**Crystals of space group F-43m that contain oxygen: calculated effective electron mass and lattice parameter a**

The table below lists the effective electron mass and lattice parameter a of 18 crystals of space group F-43m that contain oxygen, as calculated with PBEsol in Quantum ESPRESSO.

| crystal | electron mass (mₑ) | a (Å) |
|---|---|---|
| TiGeO4 | 4.26 | 8.15 |
| Ni4SiGeO8 | 0.71 | 8.11 |
| SrHfTiPbO6 | 0.68 | 8.01 |
| BaNaSrClO6 | 0.53 | 7.89 |
| KCaHfNbO6 | 0.48 | 8.04 |
| KSrZrNbO6 | 0.47 | 8.12 |
| KLiTaNbO6 | 0.39 | 7.90 |
| KNaTaNbO6 | 0.39 | 7.93 |
| BaSrZrPbO6 | 0.38 | 8.40 |
| SrZrHfPbO6 | 0.37 | 8.24 |
| MgZnAl4O8 | 0.36 | 8.11 |
| BaSrHfSnO6 | 0.35 | 8.22 |
| BaMgHfTiO6 | 0.35 | 8.00 |
| KCaZrBiO6 | 0.34 | 8.26 |
| BaNaZrBiO6 | 0.34 | 8.32 |
| MgGa4CdO8 | 0.24 | 8.51 |
| MgZnIn4O8 | 0.21 | 8.92 |
| ZnIn4CdO8 | 0.17 | 9.05 |

The data indicate that lattice parameter a and effective electron mass tend to move in opposite directions. A larger lattice parameter a is mostly accompanied by a smaller effective electron mass. The tendency is not followed by TiGeO4 and KLiTaNbO6. Here TiGeO4 has the larger lattice parameter a, 8.15 Å compared with 7.90 Å, while its effective electron mass of 4.26 mₑ is larger than the value of 0.39 mₑ for KLiTaNbO6. At 9.05 Å, the lattice parameter a of ZnIn4CdO8 is the largest in this set. That of BaNaSrClO6, at 7.89 Å, is the smallest.